**Point defects in crystals that contain cadmium: density of states near the Fermi level and distance to the site's neighbours from calculation**

The values in the table are the density of states near the Fermi level and distance to the site's neighbours of 6 point defects in crystals that contain cadmium, each calculated with r2SCAN in VASP 6.6.1.

```
crystal   crystal structure    defect  DOS within 0.4 eV of the Fermi level (states/eV per atom)  mean distance to neighbours (Å)
Mg4CdAg5             P4/mmm  6.25% In                                                       0.24                            2.905
CdAg              CsCl type  12.5% Li                                                       0.24                            2.876
CdPd5Se              P4/mmm    20% Pt                                                       0.33                            2.812
CdO               rock salt  12.5% As                                                       0.28                            2.550
CdPd5As              P4/mmm     5% Zn                                                       0.28                            2.832
Be4CdAu3                 R3    25% Zn                                                       0.21                            2.880
```

- At one end of the range was Mg4CdAg5 with 6.25% In, with a distance to the site's neighbours of 2.905 Å. At the other was CdO with 12.5% As, with 2.550 Å.
- Crystals with a higher density of states near the Fermi level mostly had a smaller distance to the site's neighbours.
- A counterexample came from Mg4CdAg5 with 6.25% In and Be4CdAu3 with 25% Zn: with 0.24 states/eV per atom the density of states near the Fermi level of Mg4CdAg5 with 6.25% In was higher than the 0.21 states/eV per atom of Be4CdAu3 with 25% Zn, but its distance to the site's neighbours of 2.905 Å was larger than 2.880 Å.